For 12 films with (11-20) faces that contain zirconium, we calculated the surface energy, mean nearest-neighbour distance and work function with r2SCAN, using VASP. The results are collected in the table below.

```
crystal         crystal structure   film  surface energy (J/m²)  mean nearest-neighbour distance (Å)  work function (eV)
SrZrO2(11-20)                 R3m  3.6 Å                    0.5                               2.1857                 2.6
Zr2CS(11-20)             P6_3/mmc  5.1 Å                    2.3                               2.3298                 3.3
MgZr(11-20)                  R-3m  9.1 Å                    1.4                               2.9585                 3.3
ZrTiN2(11-20)                R-3m  4.7 Å                    2.9                               2.1159                 2.9
ZrHfN2(11-20)               P-6m2  7.9 Å                    2.6                               2.1560                 3.9
Zr(11-20)                     hcp  4.8 Å                    1.8                               3.0212                 3.2
ZrHf2CN(11-20)                R3m  8.1 Å                    2.7                               2.1406                 3.4
ZrNbC2(11-20)                R-3m  6.4 Å                    3.2                               2.1090                 3.4
ZrVC2(11-20)                 R-3m  6.2 Å                    2.8                               1.9974                 3.3
ZrBeB(11-20)                P-6m2  6.8 Å                    3.0                               2.0755                 3.6
ZrB2(11-20)                P6/mmm  4.7 Å                    3.4                               2.0097                 4.0
SrZrPI(11-20)                 R3m  6.1 Å                    0.6                               2.7769                 2.4
```

The work function is largest for ZrB2(11-20) (4.0 eV) and smallest for SrZrPI(11-20) (2.4 eV). Broadly, where the surface energy is higher, the work function is larger too. One departure concerns ZrTiN2(11-20) and Zr2CS(11-20). With 2.9 J/m², ZrTiN2(11-20) has a higher surface energy than Zr2CS(11-20) with 2.3 J/m², but its work function is smaller: 2.9 eV compared with 3.3 eV.